### Calculated band gaps for crystals of four elements

Values of band gaps were calculated for 14 crystals of four elements using GLLB-SC in GPAW and are tabulated here. The crystal structures were relaxed with HSE06 before these calculations. Mean atomic masses are taken from the chemical formulas, not from the calculations.

```
crystal             mean atomic mass (u)  band gap (eV)
GaCd2CuS4 (I-42m)                   60.8          2.030
Cs2AgBiCl6 (Fm-3m)                  79.5          3.383
Cu2ZnSnS4 (I-4)                     54.9          1.371
B8SbAsP6 (Amm2)                     29.3          1.534
Ba2TiSnO6 (Fm-3m)                   53.7          5.220
GaInAsP (Pmm2)                      72.6          0.849
MgBe3Ge4P8 (C2)                     36.9          1.701
MgCd2HgSe4 (I-42m)                  95.7          1.636
AlGa4InN6 (Cmmm)                    42.1          1.140
Zn4SiSn3P8 (C2)                     55.8          2.070
ZnCu2SiTe4 (I-42m)                  91.4          0.967
CuCSN (R3m)                         30.4          4.110
SrCuSeF (P4/nmm)                    62.3          2.923
SrCa2PN (P4/mmm)                    42.6          1.948
```

Ba2TiSnO6 shows the largest band gap in the table (5.220 eV). The smallest band gap belongs to GaInAsP (0.849 eV). In this set, the band gap does not follow the mean atomic mass in any clear way. Splitting the table, the 3 crystals that contain gallium give a mean band gap of 1.340 eV and the others a mean of 2.442 eV.